For 12 crystals that contain titanium, the net spin moments per atom were calculated with LDA. The calculations were run in CP2K 2026.2, and the results are collected in the table. The calculations were done on structures that had previously been relaxed with PBEsol. The mean atomic mass is derived from the formula of each crystal rather than calculated.

| crystal | structure | net moment per atom (μB) | mean atomic mass (u) |
|---|---|---|---|
| TiF3 | ReO3 type | 0.250 | 26 |
| Ti3CrC2N2 | Cmmm | 0.000 | 31 |
| Ti2CrN3 | Immm | 0.321 | 32 |
| TiNi2O4 | spinel | 0.571 | 33 |
| KZr2TiO6 | P4/mmm | 0.100 | 37 |
| TiMo3C2N2 | P3m1 | 0.000 | 48 |
| KTiPBr | R3m | 0.249 | 49 |
| LaTi2BiO6 | Pmm2 | 0.000 | 54 |
| TiCo3 | Cu3Au type | 0.686 | 56 |
| TiAl4Ag2Mo | P4/mmm | 0.217 | 58 |
| TiCo6SiGe5 | P6mm | 0.000 | 61 |
| TiCr3Se6 | R3 | 0.212 | 68 |

For TiF3 and KTiPBr, almost equal values of net spin moment per atom are found, 0.250 μB and 0.249 μB, while the mean atomic mass differs clearly: 26 u against 49 u. Between net spin moment per atom and mean atomic mass, no clear connection can be made out for these crystals.